Calculated minimum direct gaps of crystals of four elements

For 9 crystals of four elements, we calculated minimum direct gaps with PBEsol, using ABINIT. The results are given in the following table. The mean atomic mass requires no calculation of the crystal. It is obtained from the formula alone.

```
crystal              minimum direct gap (eV)  mean atomic mass (u)
ZrHfPb3O7 (I4mm)                         1.8                  83.6
AgH2ClO (Cmcm)                           1.9                  32.3
Li2TaVO6 (R-3)                           1.6                  34.2
K3Mo2IO7 (P6_3/mmc)                      2.8                  42.2
Na2AlGaO4 (Pc)                           3.5                  25.8
ZnCdSeS (Pmm2)                           0.9                  72.2
CaMoSnO6 (P312)                          2.2                  39.0
ZrHf2Pb3O9 (Pmm2)                        2.6                  80.9
LuYAl2O6 (R32)                           5.3                  41.4
```

No clear connection between the minimum direct gap and the mean atomic mass can be seen in these data. At the upper end of the minimum direct gap column stands LuYAl2O6 with 5.3 eV. At the lower end stands ZnCdSeS with 0.9 eV.

Not every crystal considered here is necessarily one that can be made. The calculations do not decide this, and some of the structures exist only on paper.